For 9 point defects in crystals that contain titanium, the table gives the defect formation energy, maximum shift of a host atom and outward shift of the neighbours as calculated with PET-OMAD-S in UPET 0.3.1.

| crystal | crystal structure | defect | defect formation energy (eV) | max. shift of a host atom (Å) | mean outward shift of neighbours (Å) |
|---|---|---|---|---|---|
| HfTiB4 | P6/mmm | Ti vacancy, cell of 23 atoms | 5.3 | 0.016 | -0.01 |
| TiN | I4/mmm | Ti vacancy, +3% biaxial strain in the (001) plane, cell of 31 atoms | 3.8 | 0.090 | 0.06 |
| ZrTiN2 | P4/mmm | N vacancy (next to 4 Ti and 2 Zr), cell of 31 atoms | 2.8 | 0.121 | 0.08 |
| Ti2Cd | I4/mmm | Ti vacancy, cell of 26 atoms | 2.5 | 0.068 | -0.02 |
| TiPt | Pmma | Pt-on-Ti antisite, cell of 32 atoms | 2.2 | 0.110 | -0.02 |
| TiO2 | P6_3/mmc | O vacancy (site 1 of 2), cell of 35 atoms | 1.5 | 0.182 | -0.11 |
| TiZn3 | Cu3Au type | Ti-on-Zn antisite, cell of 32 atoms | 0.2 | 0.041 | 0.03 |
| ZrTi2 | P6/mmm | Ti-on-Zr antisite, cell of 36 atoms | 0.0 | 0.044 | -0.04 |
| Ti4CN3 | Pmmm | N-on-C antisite, cell of 32 atoms | -1.9 | 0.024 | 0.02 |

The O vacancy in TiO2 has the largest maximum shift of a host atom in the table, 0.182 Å, and the Ti vacancy in HfTiB4 the smallest maximum shift of a host atom, 0.016 Å. Across these crystals, outward shift of the neighbours and maximum shift of a host atom do not follow each other in any clear way.

All defects are neutral. Their energies refer to atoms exchanged with the pure elements.